For 10 crystals of space group P-6, the mean nearest-neighbour distance, density and lattice parameter c below were computed with LDA using SIESTA.

\begin{tabular}{lrrr}
\hline
crystal & mean nearest-neighbour distance (Å) & density (g/cm³) & c (Å) \\
\hline
Ti3Co3SiGe2 & 2.3785 & 7.125 & 3.7076 \\
Na3Ga2In3N6 & 2.0199 & 5.346 & 4.5122 \\
Na3Ga2Tl3N6 & 2.0506 & 7.074 & 4.6683 \\
Ba3Na3BiP2 & 3.1259 & 4.715 & 4.7306 \\
TaNb2Cr3C6 & 1.9597 & 7.871 & 5.6726 \\
TiTa2Nb2MoN6 & 2.0456 & 9.960 & 5.6841 \\
TaNbN2 & 2.0737 & 11.342 & 5.7358 \\
TaNb2V3C6 & 2.0256 & 7.511 & 5.7658 \\
Ta2Nb2RuMoN6 & 2.0410 & 10.473 & 5.7702 \\
ZrTa2Nb2MoN6 & 2.0609 & 10.088 & 5.7828 \\
\hline
\end{tabular}

- The lattice parameter c ranges from 3.7076 Å for Ti3Co3SiGe2 to 5.7828 Å for ZrTa2Nb2MoN6.
- In most pairs of crystals, the one with the higher density also has the larger lattice parameter c.
- Ti3Co3SiGe2 goes against this: its density is higher than that of Ba3Na3BiP2 (7.125 g/cm³ against 4.715 g/cm³), yet its lattice parameter c is smaller (3.7076 Å against 4.7306 Å).